Calculations with vdW-DF2, carried out in VASP 6.6.1, provide the maximum atomic spin moment and maximum gap near the Fermi level of the 7 point defects in crystals that contain oxygen listed below. The crystal structures used here had previously been relaxed with r2SCAN.

| crystal | crystal structure | defect | max. spin moment of an atom (μB) | max. gap near the Fermi level (eV) |
|---|---|---|---|---|
| LaGaSe2O | Pca2_1 | Ge-doped, cell of 40 atoms | 0.2 | 1.00 |
| KZn2BBr2O3 | R32 | Sb-doped, cell of 63 atoms | 0.3 | 2.56 |
| SiO2 | C2/c | Bi-doped, cell of 24 atoms | 0.2 | 4.11 |
| AlAgO2 | R-3m | Hg-doped, cell of 28 atoms | 0.1 | 1.24 |
| Ba3MoO6 | C2/m | P-doped, cell of 30 atoms | 0.3 | 0.78 |
| LuVO4 | I4_1/a | Sn-doped, cell of 24 atoms | 0.1 | 2.43 |
| LiTaO3 | R3c | Nb-doped, cell of 40 atoms | 1.0 | 2.62 |

Comparing maximum atomic spin moment with maximum gap near the Fermi level across the table does not reveal a consistent trend.